Films with (010) faces and their work function and density of states near the Fermi level

This table holds calculated values for 20 films with (010) faces. It gives their work function and density of states near the Fermi level. r2SCAN in the unnamed code was used. The geometries used here were relaxed with another method, PBE.

| crystal | crystal structure | film | work function (eV) | DOS within 0.2 eV of the Fermi level (states/eV per atom) |
|---|---|---|---|---|
| Mg2PdPt(010) | C2/m | 7.5 Å | 3.7 | 0.377 |
| NiPdSi2(010) | P2_1/m | 6.8 Å | 4.7 | 0.386 |
| Al5Cu3Rh2(010) | Cm | 6.1 Å | 4.6 | 0.429 |
| CrSb2(010) | Pnnm | 6.9 Å | 4.9 | 0.439 |
| Ta2AsP(010) | Imm2 | 6.8 Å | 4.9 | 0.443 |
| CuAuSn8(010) | C222 | 12.2 Å | 4.1 | 0.468 |
| Al2NiCu(010) | Cm | 5.8 Å | 4.2 | 0.484 |
| BaAu2PbO4(010) | C2/m | 5.7 Å | 4.8 | 0.487 |
| CuAuSn2(010) | Imm2 | 10.7 Å | 4.6 | 0.494 |
| TiPtSi2(010) | – | 9 Å, Si at the surface | 4.8 | 0.496 |
| PdPtSiGe(010) | Pmc2_1 | 6.2 Å | 4.8 | 0.498 |
| Pt2SiGe(010) | Pmc2_1 | 6.1 Å | 4.8 | 0.511 |
| BaPd2BiSb(010) | Pmm2 | 17.1 Å | 3.8 | 0.526 |
| ZrHfSi2(010) | – | 11 Å, Zr at the surface | 3.9 | 0.599 |
| Fe2CoPt(010) | Immm | 4.3 Å | 5.0 | 0.753 |
| Ni3Te2(010) | P2_1/m | 5.7 Å | 4.7 | 0.836 |
| Fe3CoNiPt(010) | Amm2 | 5.6 Å | 4.6 | 0.842 |
| Ti2SiGe(010) | C2/m | 5.5 Å | 4.1 | 0.859 |
| Fe5Co(010) | Cmmm | 4.0 Å | 4.9 | 0.951 |
| Ba3Al2Si2(010) | Immm | 5.1 Å | 2.2 | 0.954 |

In this table, the work function does not follow the density of states near the Fermi level in any clear way. The density of states near the Fermi level is highest for Ba3Al2Si2(010) (0.954 states/eV per atom) and lowest for Mg2PdPt(010) (0.377 states/eV per atom).